### Calculated band gap and effective electron mass of crystals of three elements

Here are the band gap and effective electron mass I calculated for 8 crystals of three elements, using r2SCAN+rVV10 as implemented in VASP 6.6.1. The geometries come from an earlier relaxation with r2SCAN, not from these calculations.

| crystal | structure | band gap (eV) | electron mass (mₑ) |
|---|---|---|---|
| HfSi2N4 | Imma | 1.10 | 0.384 |
| TiGe3O8 | C2/m | 2.22 | 1.365 |
| TaVO5 | P2_1/m | 1.85 | 2.822 |
| HfGeO4 | P2_1/c | 3.28 | 0.447 |
| In3As2P | C222 | 0.35 | 0.025 |
| ZrGeO4 | Pmmm | 1.62 | 0.313 |
| Yb4SeS3 | Pm-3m | 2.36 | 0.339 |
| AgSbO3 | R-3 | 0.52 | 0.242 |

The band gap and the effective electron mass broadly go together here, so that a larger band gap usually comes with a larger effective electron mass. An example that does not follow the pattern is HfGeO4, whose band gap of 3.28 eV exceeds the 1.85 eV of TaVO5, while the effective electron mass of HfGeO4 (0.447 mₑ) is smaller than that of TaVO5 (2.822 mₑ). HfGeO4 comes out with the largest band gap in the table (3.28 eV), and In3As2P with the smallest band gap (0.35 eV). Among the crystals that contain germanium, of which there are 3, the mean band gap comes to 2.37 eV. The other crystals have a mean of 1.24 eV.